## Table of density and mean nearest-neighbour distance for crystals that contain molybdenum

For 9 crystals that contain molybdenum, the density and mean nearest-neighbour distance were calculated with PBE using SIESTA 5.4.2, and the results are collected in the table below. The mean atomic mass in the table is not a calculated result but follows directly from the chemical formula.

| crystal | density (g/cm³) | mean nearest-neighbour distance (Å) | mean atomic mass (u) |
|---|---|---|---|
| Sr2MgMoO6 (I4/m) | 5.100 | 2.0903 | 39.1 |
| MgCd2MoO6 (I4/m) | 6.136 | 2.0245 | 44.1 |
| ZrTi2MoSi4 (C2/m) | 5.115 | 2.5370 | 49.4 |
| TiTa2MoO8 (Imm2) | 7.511 | 2.0053 | 52.8 |
| Zr2TiMoSi4 (Pm) | 5.599 | 2.5415 | 54.8 |
| TiW2MoSi8 (P-1) | 7.351 | 2.6277 | 61.3 |
| NbWMo2 (Heusler) | 11.863 | 2.7722 | 117.2 |
| PtRhMo2 (P3m1) | 13.222 | 2.7433 | 122.5 |
| IrMo (P-3m1) | 15.659 | 2.7200 | 144.1 |

On the whole, the mean nearest-neighbour distance tends to rise with the mean atomic mass. TiTa2MoO8 and Sr2MgMoO6 go against this tendency. TiTa2MoO8 has the higher mean atomic mass (52.8 u against 39.1 u), yet its mean nearest-neighbour distance is smaller (2.0053 Å against 2.0903 Å). The comparison of IrMo with NbWMo2 also runs counter to the trend. With 144.1 u, IrMo has the higher mean atomic mass (the value for NbWMo2 is 117.2 u), but its mean nearest-neighbour distance of 2.7200 Å is smaller than the 2.7722 Å obtained for NbWMo2. In terms of mean nearest-neighbour distance, the extremes are NbWMo2 (2.7722 Å) and TiTa2MoO8 (2.0053 Å).